## Computed density of states near the Fermi level, density and volume per atom across crystals of space group Imma

The table lists the density of states near the Fermi level, density and volume per atom of 7 crystals of space group Imma, calculated with WC in SIESTA.

| crystal | DOS within 0.2 eV of the Fermi level (states/eV per atom) | density (g/cm³) | volume per atom (Å³) |
|---|---|---|---|
| HfVMn | 0.665 | 10.694 | 14.719 |
| VMoN | 0.507 | 8.006 | 11.125 |
| TiMoN | 0.622 | 7.350 | 11.886 |
| CaCd2 | 0.602 | 5.864 | 25.006 |
| CaGa2 | 0.315 | 4.816 | 20.633 |
| CaZn2 | 0.500 | 4.712 | 20.067 |
| CaLi2 | 0.668 | 1.097 | 27.229 |

The volume per atom of CaLi2 is the largest in the table, at 27.229 Å³, and that of VMoN the smallest, at 11.125 Å³. The density and the volume per atom broadly run in opposite directions: crystals with a higher density generally have a smaller volume per atom. CaCd2 and CaZn2 run against this: CaCd2 has the higher density (5.864 g/cm³ against 4.712 g/cm³), yet its volume per atom is larger, 25.006 Å³ against 20.067 Å³. CaCd2 is denser than CaZn2 despite its larger volume per atom, because its atoms are heavier on average (88.30 u against 56.95 u). Density is mean atomic mass over volume per atom, so the heavier atoms more than offset the extra room. The 4 crystals that contain calcium have a mean volume per atom of 23.234 Å³, against 12.577 Å³ for the others.